**Films that contain chromium compared by maximum atomic spin moment and density of states near the Fermi level**

For 8 films that contain chromium, the table gives maximum atomic spin moment and density of states near the Fermi level. The values come from PBEsol calculations that I run in Quantum ESPRESSO.

<table>
<tr><th>crystal</th><th>crystal structure</th><th>film</th><th>max. spin moment of an atom (μB)</th><th>DOS within 0.2 eV of the Fermi level (states/eV per atom)</th></tr>
<tr><td>Cr3S4(001)</td><td>C2/m</td><td>10.4 Å</td><td>2.663</td><td>0.465</td></tr>
<tr><td>VCr2As2I2(001)</td><td>C2/m</td><td>18.4 Å</td><td>2.969</td><td>0.433</td></tr>
<tr><td>CrSb(11-20)</td><td>NiAs type</td><td>3.9 Å</td><td>3.067</td><td>0.422</td></tr>
<tr><td>Ti3Cr2N5(100)</td><td>C2/m</td><td>16.7 Å</td><td>1.758</td><td>0.330</td></tr>
<tr><td>Nb5Mn3Cr2(010)</td><td>–</td><td>11 Å, Cr at the surface</td><td>1.599</td><td>1.083</td></tr>
<tr><td>CrB2(11-20)</td><td>P6/mmm</td><td>5.9 Å</td><td>0.570</td><td>0.409</td></tr>
<tr><td>CrO2(100)</td><td>P4_2/mnm</td><td>4.4 Å</td><td>1.622</td><td>0.351</td></tr>
<tr><td>CrFe2(001)</td><td>Fmmm</td><td>11.8 Å</td><td>2.097</td><td>1.130</td></tr>
</table>

Between the maximum atomic spin moment and the density of states near the Fermi level, this table shows no clear relation. The density of states near the Fermi level is highest for CrFe2(001), at 1.130 states/eV per atom, and lowest for Ti3Cr2N5(100), at 0.330 states/eV per atom.